The table below gives the densities of states near the Fermi level of 17 crystals of space group R-3m, calculated with PBE in ABINIT. The calculations used crystal structures that had previously been relaxed with PBEsol. The mean atomic mass in the table is not a result of the calculations. It follows directly from the formula.

| crystal | mean atomic mass (u) | DOS within 0.2 eV of the Fermi level (states/eV per atom) |
|---|---|---|
| Zr2Hf2C3N | 73.68 | 0.148 |
| Zr2Ti2VN5 | 39.92 | 0.472 |
| CaSi2 | 32.08 | 0.235 |
| ZnCrTe2 | 93.14 | 0.438 |
| InBi | 161.90 | 0.562 |
| HfTi | 113.18 | 1.613 |
| SrSi2 | 47.93 | 0.212 |
| AlPt | 111.03 | 0.263 |
| ZnAg | 86.62 | 0.281 |
| Zr4C3N | 51.87 | 0.166 |
| Zr2Mo2C3N | 53.05 | 0.374 |
| NbVC2 | 41.97 | 0.433 |
| MgSi2 | 26.82 | 0.268 |
| TiNbS4 | 44.84 | 0.595 |
| AlCd | 69.70 | 0.359 |
| TiNbC2 | 41.20 | 0.312 |
| TaNbC2 | 74.47 | 0.338 |

Across these crystals, the density of states near the Fermi level and the mean atomic mass vary without any clear relation to each other. Down the group, the density of states near the Fermi level becomes smaller at each step, as the series MgSi2 0.268 states/eV per atom, CaSi2 0.235 states/eV per atom, SrSi2 0.212 states/eV per atom shows.